### Surface energy, density of states near the Fermi level and mean nearest-neighbour distance of films with (110) faces

The numbers below are calculated, not measured. They give surface energy, density of states near the Fermi level and mean nearest-neighbour distance for 10 films with (110) faces, from PBE runs in GPAW.

| crystal | crystal structure | film | surface energy (J/m²) | DOS within 0.2 eV of the Fermi level (states/eV per atom) | mean nearest-neighbour distance (Å) |
|---|---|---|---|---|---|
| Co2Cu(110) | I4/mmm | 5.4 Å | 2.1 | 0.923 | 2.4239 |
| Cu(110) | fcc | 3.9 Å | 1.5 | 0.336 | 2.4800 |
| NaTl(110) | CsCl type | 13.6 Å | 0.3 | 0.584 | 3.2990 |
| MoSi2(110) | I4/mmm | 4.6 Å | 2.1 | 0.716 | 2.5234 |
| TiSi(110) | rock salt | 9.0 Å | 1.9 | 0.695 | 2.5139 |
| Li2AgSn(110) | Heusler | 9.2 Å | 0.5 | 0.391 | 2.8664 |
| InSe(110) | rock salt | 4.2 Å | 0.2 | 0.513 | 2.7830 |
| Al3NiRu(110) | I4mm | 6.5 Å | 1.5 | 0.482 | 2.5020 |
| Fe2NiCu(110) | P4/mmm | 5.4 Å | 2.1 | 0.891 | 2.4707 |
| MnZn2Cu(110) | P4/mmm | 3.8 Å | 1.3 | 0.675 | 2.5979 |

If you sort by density of states near the Fermi level, the surface energy mostly rises along with it. A higher density of states near the Fermi level tends to mean a higher surface energy. Cu(110) and NaTl(110) are a counterexample. With 0.584 states/eV per atom against 0.336 states/eV per atom, NaTl(110) has the higher density of states near the Fermi level. But its surface energy is lower: 0.3 J/m², against 1.5 J/m² for Cu(110).